Computed outward shift of the neighbours, maximum shift of a host atom, maximum gap near the Fermi level and defect formation energy of selected phosphorus vacancies

Calculations with PBEsol in VASP 6.6.1 provided the outward shift of the neighbours, maximum shift of a host atom, maximum gap near the Fermi level and defect formation energy of the 14 phosphorus vacancies in the table.

```
crystal      crystal structure                                                                 defect  mean outward shift of neighbours (Å)  max. shift of a host atom (Å)  max. gap near the Fermi level (eV)  defect formation energy (eV)
NbPO5                   P4/nmm                                            P vacancy, cell of 27 atoms                                -0.187                            0.4                               1.946                         15.90
Al2AsP                     R3m  P vacancy, +1.2% biaxial strain in the (0001) plane, cell of 27 atoms                                -0.161                            0.6                               0.989                          4.22
AlGa3P4                  P-43m                                            P vacancy, cell of 31 atoms                                -0.209                            0.3                               0.870                          3.67
Cd2AsP3                     C2                              P vacancy (next to 2 P), cell of 23 atoms                                -0.604                            0.7                               0.706                          1.89
Al3In3As2P4                 Cm                              P vacancy (site 3 of 4), cell of 35 atoms                                -0.234                            0.4                               0.670                          2.61
Al3In2P5                   R3m                              P vacancy (site 4 of 5), cell of 29 atoms                                -0.296                            0.4                               0.579                          2.23
Ga4As3P                  P-43m                                            P vacancy, cell of 31 atoms                                -0.205                            0.2                               0.495                          3.49
Al6InAs2P5                Imm2                              P vacancy (site 1 of 5), cell of 27 atoms                                -0.118                            0.8                               0.468                          3.91
MgSiP2                   I-42d                                            P vacancy, cell of 31 atoms                                -0.131                            0.4                               0.415                          2.90
Al6AsP5                     Pm                              P vacancy (site 3 of 5), cell of 23 atoms                                -0.138                            0.4                               0.411                          3.89
Al2Ga3InP6                Pmm2                              P vacancy (site 6 of 6), cell of 23 atoms                                -0.138                            0.8                               0.353                          3.35
CuP2                    P2_1/c                              P vacancy (5-fold site), cell of 23 atoms                                -0.079                            1.1                               0.336                          2.33
Al3GaP4                     Cm                              P vacancy (site 2 of 4), cell of 31 atoms                                -0.159                            0.3                               0.238                          3.66
RuP2                      Pnnm                                            P vacancy, cell of 23 atoms                                 0.163                            0.3                               0.236                          3.78
```

- A larger outward shift of the neighbours is mostly accompanied by a smaller maximum gap near the Fermi level in this table.
- Compared with the P vacancy in Al3In2P5, the P vacancy in NbPO5 has a larger outward shift of the neighbours (-0.187 Å against -0.296 Å) and nevertheless a larger maximum gap near the Fermi level (1.946 eV against 0.579 eV).
- Although the outward shift of the neighbours of the P vacancy in Al2AsP (-0.161 Å) is close to that of the P vacancy in Al3GaP4 (-0.159 Å), their maximum gap near the Fermi level differs markedly: 0.989 eV against 0.238 eV.

Energies are reported for neutral defects, with atoms added or removed relative to the pure elements.